### Crystals of space group Pm-3m: electron mean free path at 300 K and mean nearest-neighbour distance

The values below are calculated with r2SCAN in the unnamed code and cover the electron mean free path at 300 K and mean nearest-neighbour distance of 14 crystals of space group Pm-3m.

```
crystal	electron mean free path at 300 K (nm)	mean nearest-neighbour distance (Å)
LuRh3B	6.4	2.2425
Hf3TiN4	3.1	2.2344
Zr3TiN4	3.0	2.2588
HfTi3CN3	4.8	2.1715
Sr3MgO	5.8	2.8730
Ti4O	4.2	2.2454
InNi3N	11.0	2.0776
Sc3ZnO	9.2	2.3529
Y3MgO	8.9	2.6176
Ti4CN3	4.7	2.1270
Ca3MgO	11.4	2.6850
La3MgO	5.3	2.7744
Sc3AlO	4.5	2.3666
Ba3MgO	4.0	3.0286
```

We find no clear connection between the electron mean free path at 300 K and the mean nearest-neighbour distance of these crystals. Of all crystals listed, Ba3MgO shows the largest mean nearest-neighbour distance, at 3.0286 Å, while InNi3N shows the smallest, at 2.0776 Å.